Band gaps for a set of crystals of space group P4/mmm that contain oxygen

Listed here are 14 crystals of space group P4/mmm that contain oxygen together with their band gaps. The calculations used HSEsol as implemented in the unnamed plane-wave code. The structures used here had earlier been relaxed with PBE. Mean atomic masses come straight from the formulas, not from the calculations.

| crystal | mean atomic mass (u) | band gap (eV) |
|---|---|---|
| Ca2TaAlO6 | 38 | 3.0 |
| La2MnAlO6 | 46 | 0.0 |
| TiNbPb2O6 | 65 | 0.0 |
| LaTi2CuO6 | 39 | 2.9 |
| La2YAlO6 | 49 | 3.2 |
| LaGdV2O6 | 49 | 0.0 |
| Ba2TaAlO6 | 58 | 2.1 |
| Sr2HfSnO6 | 57 | 3.9 |
| ZrGeO4 | 38 | 0.2 |
| Ba2ZrHfO6 | 64 | 4.7 |
| Ca2LuTaO6 | 53 | 2.4 |
| Ca2TaInO6 | 47 | 2.4 |
| ZrHfO4 | 56 | 4.8 |
| Hf3TiO8 | 59 | 2.8 |

Close in mean atomic mass, at 65 u and 64 u, the crystals TiNbPb2O6 and Ba2ZrHfO6 are far apart in band gap, at 0.0 eV and 4.7 eV. Across these crystals, knowing the mean atomic mass says little about the band gap.